Calculated density and mean nearest-neighbour distance of crystals that contain germanium

For 8 crystals that contain germanium, the density and mean nearest-neighbour distance listed here were obtained from calculations with PBE, carried out in ABINIT. The column of mean atomic mass is derived from the chemical formulae rather than from the calculations.

| crystal | density (g/cm³) | mean nearest-neighbour distance (Å) | mean atomic mass (u) |
|---|---|---|---|
| GePbO4 (Cmmm) | 7.91 | 1.96 | 57 |
| GeSnO4 (P-42_1m) | 6.35 | 1.95 | 43 |
| GeSnTe2 (P4/mmm) | 6.15 | 3.11 | 112 |
| ZrGeO4 (P-4m2) | 5.73 | 1.96 | 38 |
| Ca3Ga3Ge2SnH3 (R3) | 4.38 | 2.12 | 50 |
| Si3Ge5 (P-43m) | 4.15 | 2.44 | 56 |
| GeO2 (P3_121) | 4.03 | 1.77 | 35 |
| SiGe (R-3m) | 3.81 | 2.39 | 50 |

As a rule, the mean atomic mass and the mean nearest-neighbour distance rise together in this table, although individual crystals may depart from this. The tendency does not hold for GePbO4 and SiGe. With a mean atomic mass of 57 u, GePbO4 lies above SiGe at 50 u, yet the mean nearest-neighbour distance of GePbO4 is smaller, with 1.96 Å against 2.39 Å. At the upper end of the range in mean nearest-neighbour distance stands GeSnTe2, with 3.11 Å. At the lower end stands GeO2, with 1.77 Å.